### Results for crystals of space group P-6m2: density of states near the Fermi level, mean nearest-neighbour distance, density and formation energy

For 10 crystals of space group P-6m2, the density of states near the Fermi level, mean nearest-neighbour distance, density and formation energy were calculated with PBE, using GPAW, and are collected in the following table.

| crystal | DOS within 0.2 eV of the Fermi level (states/eV per atom) | mean nearest-neighbour distance (Å) | density (g/cm³) | formation energy (eV/atom) |
|---|---|---|---|---|
| AlCu4Si | 0.28 | 2.452 | 6.7 | −0.0312 |
| CuAgSn2 | 0.38 | 2.693 | 7.9 | 0.0097 |
| VAu2CS | 0.81 | 2.362 | 9.4 | 0.6410 |
| InNi3Bi | 0.66 | 2.543 | 9.9 | 0.0591 |
| AlNi3Bi | 0.62 | 2.429 | 8.8 | −0.0042 |
| Ni3AgBi | 0.77 | 2.508 | 10.0 | 0.3070 |
| BaSrZr2Te6 | 0.41 | 3.096 | 5.7 | −1.1027 |
| Cd3Si3B2C2 | 0.26 | 2.155 | 5.3 | 0.7365 |
| TiNbAlC | 0.36 | 2.322 | 5.2 | −0.6937 |
| GaNi3Bi | 0.63 | 2.439 | 9.7 | 0.0517 |

A tendency can be seen for the density of states near the Fermi level to be higher where the density is higher. An exception is seen with InNi3Bi and VAu2CS: InNi3Bi has the higher density (9.9 g/cm³ against 9.4 g/cm³), yet its density of states near the Fermi level (0.66 states/eV per atom) is lower than that of VAu2CS (0.81 states/eV per atom).